Minimum optical phonon frequency and density of states near the Fermi level for crystals that contain silicon

Below are the minimum optical phonon frequency and density of states near the Fermi level of 7 crystals that contain silicon. All values were calculated at the PBE level with CP2K.

```
crystal  structure  min. optical phonon at Γ (cm⁻¹)  DOS within 0.2 eV of the Fermi level (states/eV per atom)
NbSi          Cmmm                              -75                                                       0.52
Pt2Si3    P6_3/mmc                              -28                                                       0.31
TiNbSi2       Immm                               72                                                       0.48
ZrSi3       I4/mmm                               76                                                       0.49
LaSi2       P6/mmm                               80                                                       0.64
HfSi2         Immm                              144                                                       0.56
ZrSi2       I4/mmm                              163                                                       0.80
```

The highest minimum optical phonon frequency in the table belongs to ZrSi2 (163 cm⁻¹), and the lowest to NbSi (-75 cm⁻¹). The minimum optical phonon frequency and the density of states near the Fermi level broadly rise together. Crystals with a higher minimum optical phonon frequency mostly also have a higher density of states near the Fermi level. One departure from the trend: TiNbSi2 has a higher minimum optical phonon frequency than NbSi (72 cm⁻¹ versus -75 cm⁻¹), while its density of states near the Fermi level is lower (0.48 states/eV per atom versus 0.52 states/eV per atom).

Any negative entry among the phonon frequencies represents an imaginary mode. Its presence means that this form of the structure is not stable.